**Calculated volume per atom, density and formation energy for crystals of space group R-3m that contain carbon**

I calculated the volume per atom, density and formation energy of 13 crystals of space group R-3m that contain carbon with MACE-MPA-0, using MACE, and collected the results in the following table. The column with the mean atomic mass was added from the formulas and was not an output of the calculations.

```
crystal,volume per atom (Å³),mean atomic mass (u),density (g/cm³),formation energy (eV/atom)
SiC,11.010,20,3.02,0.111
Sc2CO,12.114,29,4.04,-1.989
Ti3NbC4,10.481,36,5.64,-0.810
ScNbC2,11.967,40,5.62,-0.639
Zr2Ti2CN3,11.059,42,6.24,-1.527
Zr3NbC4,12.723,52,6.76,-0.813
Zr5C2O3,12.734,53,6.89,-1.870
HfCrC2,10.167,64,10.39,-0.400
In2CN,13.541,64,7.84,0.900
Ta2V2WC5,10.181,71,11.54,-0.377
ErNbC2,13.118,71,8.99,-0.529
Hf3NbC4,12.248,85,11.46,-0.923
Ta4WC5,11.041,97,14.55,-0.466
```

Ta4WC5 came out with the highest density, 14.55 g/cm³, and SiC with the lowest density, 3.02 g/cm³. When the crystals were compared, those with a higher mean atomic mass mostly also had a higher density.

An exception to this was ScNbC2: its mean atomic mass (40 u) was higher than that of Ti3NbC4 (36 u), but its density (5.62 g/cm³) was lower than that of Ti3NbC4 (5.64 g/cm³). Going down the group in the series Ti3NbC4 5.64 g/cm³, Zr3NbC4 6.76 g/cm³, Hf3NbC4 11.46 g/cm³, the density rose each time.